Poisson's ratio and lattice parameter b for a set of crystals of space group Pm that contain selenium

This table covers 9 crystals of space group Pm that contain selenium. Its columns show the Poisson's ratio and lattice parameter b. Each value is the result of a calculation with PET-OMAD-S, done in UPET 0.3.1.

| crystal | Poisson's ratio | b (Å) |
|---|---|---|
| Ge6Te2Se3S | 0.261 | 3.96 |
| Ge6Sn2TeSe7 | 0.265 | 3.99 |
| TaNbSe3 | 0.285 | 3.37 |
| Sn6Te2Se3S | 0.288 | 4.26 |
| Pb6Te2Se3S | 0.289 | 4.37 |
| Zn2Pb6Se5S3 | 0.312 | 4.11 |
| Zn3HgTeSe2S | 0.330 | 4.07 |
| Cd10Te8SeS | 0.347 | 4.51 |
| Cd4TeSeS2 | 0.370 | 4.27 |

As a rule, the Poisson's ratio goes up with the lattice parameter b. It is a tendency, not a law. The tendency does not hold for Sn6Te2Se3S and Zn3HgTeSe2S. With 4.26 Å against 4.07 Å, Sn6Te2Se3S has the larger lattice parameter b, but with 0.288 against 0.330, its Poisson's ratio is lower. Compare Sn6Te2Se3S and Cd4TeSeS2. Their lattice parameter b barely differs: 4.26 Å against 4.27 Å. Their Poisson's ratio does: 0.288 against 0.370. One caution applies. Some of these crystals exist only on paper, and calculations like these do not reveal which ones can be made.